# Calculated band gaps for crystals that contain magnesium

This log entry collects the band gaps of 9 crystals that contain magnesium, calculated at the rSCAN level in VASP. The geometries used here come from an earlier relaxation with LDA. The mean atomic mass follows from the formula alone and is not an output of the runs.

| crystal | structure | mean atomic mass (u) | band gap (eV) |
|---|---|---|---|
| MgZn3PbS5 | R3m | 59 | 0.98 |
| MgZnO2 | P-4m2 | 30 | 2.33 |
| Mg2ZnO3 | P-3m1 | 27 | 4.10 |
| Mg2SiGeN4 | Pc | 26 | 4.16 |
| Sr2MgWO6 | I4/m | 48 | 3.50 |
| Li6MgCl8 | Fm-3m | 23 | 7.22 |
| MgZn3HgS5 | R3m | 58 | 1.55 |
| MgZn3CdS5 | R3m | 49 | 2.34 |
| MgZnO2 | Cmmm | 30 | 2.62 |

Li6MgCl8 has the largest band gap of the set, 7.22 eV, while the smallest band gap is that of MgZn3PbS5, 0.98 eV. On the whole, band gap and mean atomic mass move in opposite directions. Where the band gap is larger, the mean atomic mass is mostly lower. An exception is Sr2MgWO6 against MgZnO2 (P-4m2). Its band gap is larger (3.50 eV against 2.33 eV), yet its mean atomic mass is higher (48 u against 30 u). With almost equal band gap, 2.33 eV for MgZnO2 (P-4m2) and 2.34 eV for MgZn3CdS5, the two still end up far apart in mean atomic mass, at 30 u and 49 u. Averaged over the 6 crystals that contain zinc, the band gap is 2.32 eV. The remaining crystals average 4.96 eV. Whether every crystal listed here can actually be made is not settled by calculations like these, and some are known only on paper.